For 13 crystals that contain calcium, band gaps were calculated with AM05 using Quantum ESPRESSO. The results are listed below. The calculations used structures previously relaxed with r2SCAN. The mean atomic mass needs no calculation. It is fixed by the formula.

```
crystal           structure  mean atomic mass (u)  band gap (eV)
CaAlBiO              P6_3mc                 73.01           0.77
Ca3In                 Fm-3m                 58.76           0.00
CaWO3      cubic perovskite                 54.38           0.00
Ca2ZrHfO6             Fm-3m                 44.59           3.45
Ca5SeS4                C2/m                 40.76           2.16
CaAlAsO              P6_3mc                 39.50           2.04
CaZn2O3                P3m1                 36.47           1.22
Ca4PdO6                R-3c                 32.98           1.82
Ca2HgH6              I4/mmm                 31.87           0.00
CaTiO3               I4/mcm                 27.19           2.32
CaO2               I4_1/amd                 24.03           0.00
Ca2CdH6              I4/mmm                 22.07           0.00
Ca2ZnH6              I4/mmm                 16.84           0.55
```

The data show no consistent pattern between mean atomic mass and band gap. Mean band gap is 0.18 eV for the 3 crystals that contain hydrogen and 1.38 eV for the rest.